# Computed values: product of resistivity and mean free path, melting point and elastic constant C13 of crystals of the CsCl type

In this example, VASP 6.6.1 and PBEsol were used to calculate the product of resistivity and mean free path, melting point and elastic constant C13 for 8 crystals of the CsCl type, and the results are collected in the table below. A machine-learned potential gave a first melting point, which was then corrected to PBEsol.

| crystal | resistivity × mean free path (×10⁻¹⁶ Ω m²) | melting point (K) | C13 (GPa) |
|---|---|---|---|
| YMg | 11.27 | 1087.86 | 16.21 |
| LaHg | 10.15 | 1437.10 | 40.09 |
| YCu | 11.16 | 1231.89 | 50.44 |
| AlCo | 16.91 | 2207.17 | 92.25 |
| ScPt | 7.19 | 2160.69 | 112.05 |
| AlRu | 5.53 | 2541.40 | 131.25 |
| AlRh | 17.05 | 2638.39 | 132.62 |
| ZrOs | 16.91 | 2201.91 | 163.66 |

Among these crystals, AlRh has the highest melting point (2638.39 K). The lowest value, 1087.86 K, is found for YMg. As a general pattern, the melting point tends to be higher where the elastic constant C13 is higher. Some crystals may not follow it.

Exceptions do occur, such as ZrOs compared with AlRu. With 163.66 GPa against 131.25 GPa, ZrOs has the higher elastic constant C13, but its melting point (2201.91 K) is lower than that of AlRu (2541.40 K). Here is another way to group the data. Taking only the 3 crystals that contain aluminium, the mean melting point is 2462.32 K. All the others give 1623.89 K.